Calculated density and mean nearest-neighbour distance of crystals of space group Pm that contain sulfur

The following values of density and mean nearest-neighbour distance for 8 crystals of space group Pm that contain sulfur are calculated, not measured. The calculations used MACE-MPA-0 as implemented in MACE 0.3.16.

| crystal | density (g/cm³) | mean nearest-neighbour distance (Å) |
|---|---|---|
| Mg3CdHgSe4S | 4.4 | 2.5829 |
| Mg4Se3S | 2.9 | 2.5411 |
| MgHg3S4 | 6.0 | 2.5390 |
| Mg4TeS3 | 2.6 | 2.5167 |
| Mg8Cd2TeSeS8 | 2.9 | 2.5023 |
| Mg3Zn5Se4S4 | 3.8 | 2.4270 |
| Zn3CdS4 | 4.2 | 2.3785 |
| ZrHfS3O | 5.4 | 2.2985 |

The mean nearest-neighbour distance and the density do not appear to be related in any consistent way here. In terms of mean nearest-neighbour distance, Mg3CdHgSe4S comes top with 2.5829 Å and ZrHfS3O bottom with 2.2985 Å. Although the mean nearest-neighbour distance is nearly equal for Mg4Se3S and MgHg3S4 (2.5411 Å against 2.5390 Å), their density differs markedly: 2.9 g/cm³ against 6.0 g/cm³.

Not all of these crystals need be possible to make. Calculations like these do not decide that, and some exist only on paper.